The table below lists the minimum direct gaps of 20 crystals that contain tungsten, as calculated with r2SCAN in VASP 6.6.1. The calculations use structures that had previously been relaxed with rev-vdW-DF2. Unlike the other columns, the mean atomic mass was not calculated but taken from the formula.

```
crystal     structure  mean atomic mass (u)  minimum direct gap (eV)
WMo3O12            Pm                 41.48                     2.61
WSiGeO6            P2                 42.28                     3.08
WMoO6          Pmc2_1                 46.97                     2.61
WMoO6          Pmn2_1                 46.97                     2.47
WMoO6          P2_1/m                 46.97                     2.35
WMoO6              Pm                 46.97                     2.62
WMo3S8          P-6m2                 60.68                     1.63
WMoS4           P-6m2                 68.01                     1.62
VReW2S8          Imm2                 71.78                     1.19
WO2          P6_3/mmc                 71.95                     1.67
W3SnSeS7         P3m1                 81.14                     1.03
WS2          P6_3/mmc                 82.65                     1.92
W4SeS7           P3m1                 86.56                     1.45
WMoSe4          P-6m2                 99.28                     1.38
WSe2              R3m                113.93                     1.73
WSe2         P6_3/mmc                113.93                     1.63
WMo3Te6Se2       P3m1                116.27                     0.75
WMo3Te8         P-6m2                124.37                     1.03
WMoTe4           Pmma                131.70                     0.92
W3MoTe8          Imm2                139.02                     1.04
```

The minimum direct gap ranges from 0.75 eV for WMo3Te6Se2 to 3.08 eV for WSiGeO6. By and large, the minimum direct gap falls as the mean atomic mass rises in this table, so that a higher mean atomic mass usually means a smaller minimum direct gap.

An exception is WSe2 (R3m): its mean atomic mass is higher than that of VReW2S8 (113.93 u against 71.78 u), yet its minimum direct gap is larger (1.73 eV against 1.19 eV). Along WO2 1.67 eV, WS2 1.92 eV, WSe2 (P6_3/mmc) 1.63 eV, where one element moves down its group while the rest stay the same, the minimum direct gap follows no consistent direction. These calculations cannot tell us whether every crystal listed can be made in practice, and several exist only on paper.